All values in the table were calculated with r2SCAN+D3(BJ) in VASP and give the lattice parameter b, density of states near the Fermi level and lattice parameter a of 15 crystals of space group Pm.

| crystal | b (Å) | DOS within 0.2 eV of the Fermi level (states/eV per atom) | a (Å) |
|---|---|---|---|
| HfTiTe2Se2 | 3.7553 | 0.275 | 6.44 |
| TaSnSeS3 | 3.5859 | 0.390 | 5.90 |
| TaWS4 | 3.2512 | 0.361 | 5.65 |
| ZrTeSe2 | 3.8371 | 0.117 | 5.58 |
| TiSiP2I2 | 3.5673 | 0.241 | 6.51 |
| NbRhTe2Se2 | 3.6708 | 0.142 | 6.14 |
| ReMoSeS3 | 3.1894 | 0.508 | 5.53 |
| ReMoS4 | 3.1486 | 0.498 | 5.52 |
| Ag2AuSn | 4.8159 | 0.270 | 5.17 |
| TiPtTe2Se2 | 3.7424 | 0.136 | 6.22 |
| PtMoSeS3 | 3.2958 | 0.496 | 5.84 |
| TiSnSe3S | 3.6385 | 0.229 | 6.03 |
| TiPtTeSe3 | 3.6810 | 0.117 | 6.03 |
| TaSnSe2S2 | 3.6109 | 0.385 | 5.95 |
| ZrTaSe2S2 | 3.5523 | 0.362 | 6.05 |

HfTiTe2Se2 and Ag2AuSn have nearly the same density of states near the Fermi level (0.275 states/eV per atom and 0.270 states/eV per atom) but clearly different values of lattice parameter b (3.7553 Å and 4.8159 Å). Crystals with a higher density of states near the Fermi level tend to have a smaller lattice parameter b. Compared with TiPtTeSe3, Ag2AuSn has the higher density of states near the Fermi level (0.270 states/eV per atom against 0.117 states/eV per atom), yet its lattice parameter b is larger, at 4.8159 Å against 3.6810 Å. Crystals that contain molybdenum (3 in the table) average 0.501 states/eV per atom in density of states near the Fermi level, the others 0.252 states/eV per atom.